### Calculated formation energy, mean nearest-neighbour distance and band gap of crystals that contain rubidium

The following table collects formation energy, mean nearest-neighbour distance and band gap for 10 crystals that contain rubidium. These are calculated values, obtained with PBE using VASP 6.6.1.

| crystal | structure | formation energy (eV/atom) | mean nearest-neighbour distance (Å) | band gap (eV) |
|---|---|---|---|---|
| RbInSiO4 | P6_3 | -2.1575 | 1.9033 | 2.79 |
| RbAlCuN2 | P-4m2 | -0.1106 | 2.1996 | 0.00 |
| RbOs2S6 | Fd-3m | -0.0820 | 2.4785 | 0.00 |
| Rb2K2SeS4 | Cmm2 | -0.6736 | 2.7978 | 1.41 |
| Rb2Cd8As5P | Pm | -0.2386 | 2.8000 | 0.00 |
| Rb2La2Sb2O | Imm2 | -1.1837 | 2.8550 | 0.00 |
| Rb3KPd6Te8 | C2 | -0.6422 | 2.9309 | 0.47 |
| RbCuSe | half-Heusler | -0.0577 | 3.0828 | 0.00 |
| CsRb2Sn3Br9 | P-3m1 | -1.2877 | 3.1387 | 0.63 |
| RbBr | CsCl type | -1.7837 | 3.6348 | 3.92 |

If we compare the band gap with the formation energy, we see a general tendency for a larger band gap to come with a lower formation energy. Rb3KPd6Te8 and Rb2La2Sb2O are one example that goes against this tendency. Rb3KPd6Te8 has the larger band gap (0.47 eV against 0.00 eV), but its formation energy is higher: -0.6422 eV/atom against -1.1837 eV/atom. The formation energy ranges from -2.1575 eV/atom for RbInSiO4 to -0.0577 eV/atom for RbCuSe.